Crystals of space group P6_3/mmc that contain indium compared by mean nearest-neighbour distance, bulk modulus and elastic constant C44

The table lists mean nearest-neighbour distance, bulk modulus and elastic constant C44 for 18 crystals of space group P6_3/mmc that contain indium, all computed with MACE-MPA-0 in MACE.

```
crystal    mean nearest-neighbour distance (Å)  bulk modulus (GPa)  C44 (GPa)
AlInO3                                    1.95              178.88     115.27
Hf2InN                                    2.45              153.92      85.53
Zr2InSi                                   2.74               95.97      78.62
ScInO3                                    2.10              141.41      61.71
Ti2InB                                    2.40              125.93      61.46
Zr2InB                                    2.57               96.13      54.59
Mg2AlInO5                                 1.96              144.08      51.30
Mg2In2O5                                  2.05              122.37      45.80
Zn4AlInO7                                 1.98              143.90      44.67
In2Cu2O5                                  2.03              125.03      27.15
AlInCu2O5                                 1.97              147.37      26.90
GdScIn                                    3.13               55.88      25.91
AlInCd2O5                                 2.07              128.19      23.14
GaInSe3                                   2.62               53.86      19.32
InCuO2                                    1.95              109.05      16.28
In2CuSn3                                  2.87               42.69      13.82
InPb2N                                    2.78               34.64       5.70
Na2InSn                                   3.14               20.63       5.01
```

Crystals with a higher bulk modulus mostly have a smaller mean nearest-neighbour distance. An exception: Hf2InN has a higher bulk modulus than InCuO2 (153.92 GPa, 109.05 GPa), and still its mean nearest-neighbour distance is larger (2.45 Å, 1.95 Å).